**Computed elastic constant C11 and volume per atom for a set of crystals that contain carbon**

Here we look at 13 crystals that contain carbon. Their elastic constant C11 and volume per atom, as listed below, are results of calculations with SevenNet-l3i5, performed in SevenNet 0.13.0.

| crystal | structure | C11 (GPa) | volume per atom (Å³) |
|---|---|---|---|
| SrFeCO2 | P4/mmm | 167.8 | 12.1 |
| Nb2C | CdI2 type | 309.5 | 14.3 |
| Hf2CN | P4/mmm | 444.4 | 12.1 |
| TiTaVC3 | P3m1 | 500.9 | 10.2 |
| TiC | zinc blende | 217.0 | 13.2 |
| Na4SrCS | P-6m2 | 15.7 | 23.2 |
| Ta2NbCN2 | P3m1 | 526.8 | 11.2 |
| TiSi2SnC2 | P3m1 | 183.7 | 15.3 |
| Ta4C5 | I4/m | 486.0 | 12.2 |
| SiCO4 | F-43m | 252.8 | 13.5 |
| TaC | rock salt | 661.1 | 11.2 |
| Al4SeCN2 | I-42m | 177.6 | 13.2 |
| TaWC | P3m1 | 303.6 | 13.5 |

- When we compare volume per atom and elastic constant C11, we find that they tend to move in opposite directions: a larger volume per atom mostly goes with a lower elastic constant C11.
- The trend does not hold for Nb2C and SrFeCO2. Although the volume per atom of Nb2C is larger (14.3 Å³ compared with 12.1 Å³), its elastic constant C11 of 309.5 GPa is higher than the 167.8 GPa of SrFeCO2.
- Compare SrFeCO2 with Ta4C5. With a volume per atom of 12.1 Å³ and 12.2 Å³ respectively, they are very close in this respect, whereas the elastic constant C11 is 167.8 GPa for SrFeCO2 and 486.0 GPa for Ta4C5.